### Calculated minimum optical phonon frequency, volume per atom and isotopically pure lattice thermal conductivity at 300 K of crystals with the antifluorite structure

The table below lists the calculated minimum optical phonon frequency, volume per atom and isotopically pure lattice thermal conductivity at 300 K of 8 crystals with the antifluorite structure, obtained with PBEsol in GPAW.

| crystal | min. optical phonon at Γ (cm⁻¹) | volume per atom (Å³) | lattice thermal conductivity at 300 K, single isotopes (W/(m K)) |
|---|---|---|---|
| Be2C | 648 | 6.8 | 113 |
| Li2Se | 289 | 17.8 | 12 |
| Li2Te | 262 | 22.5 | 9 |
| Na2Se | 159 | 25.9 | 4 |
| Na2Te | 137 | 31.7 | 3 |
| K2S | 129 | 32.6 | 4 |
| K2Pt | 94 | 34.6 | 2 |
| K2Se | 122 | 36.4 | 3 |

The volume per atom ranges from 6.8 Å³ for Be2C up to 36.4 Å³ for K2Se. Next, set volume per atom against minimum optical phonon frequency. On the whole, the crystals with a larger volume per atom are those with a lower minimum optical phonon frequency.

Compare K2Se with K2Pt. With 36.4 Å³ against 34.6 Å³, K2Se has the larger volume per atom, and still its minimum optical phonon frequency is higher: 122 cm⁻¹ against 94 cm⁻¹. Averaged over the 3 crystals that contain potassium, the volume per atom comes to 34.5 Å³, compared with 20.9 Å³ for the rest.